**Calculated mean nearest-neighbour distance and maximum zone-centre phonon frequency without LO shift of crystals of space group P3m1**

Here I report calculated mean nearest-neighbour distance and maximum zone-centre phonon frequency without LO shift for 9 crystals of space group P3m1. All values come from PBE calculations carried out in VASP.

```
crystal     mean nearest-neighbour distance (Å)  max. phonon at Γ, no LO shift (cm⁻¹)
CdSnSbN                                   2.340                                 528.6
CdHgTeSe                                  2.753                                 149.0
TiAl2Co                                   2.564                                 331.7
MgCd2Te3                                  2.842                                 247.1
Al3Ga2InN6                                1.939                                 797.1
ZnBeSe2                                   2.309                                 491.9
NiPdTeSe                                  2.616                                 187.6
AlBSbAs                                   2.256                                 575.1
Cd2TeS                                    2.647                                 242.4
```

Of all entries, Al3Ga2InN6 has the highest maximum zone-centre phonon frequency without LO shift (797.1 cm⁻¹) and CdHgTeSe the lowest (149.0 cm⁻¹). A larger mean nearest-neighbour distance mostly goes along with a lower maximum zone-centre phonon frequency without LO shift in this set. An exception: MgCd2Te3 has a larger mean nearest-neighbour distance than NiPdTeSe (2.842 Å against 2.616 Å), yet its maximum zone-centre phonon frequency without LO shift of 247.1 cm⁻¹ is higher than the 187.6 cm⁻¹ of NiPdTeSe.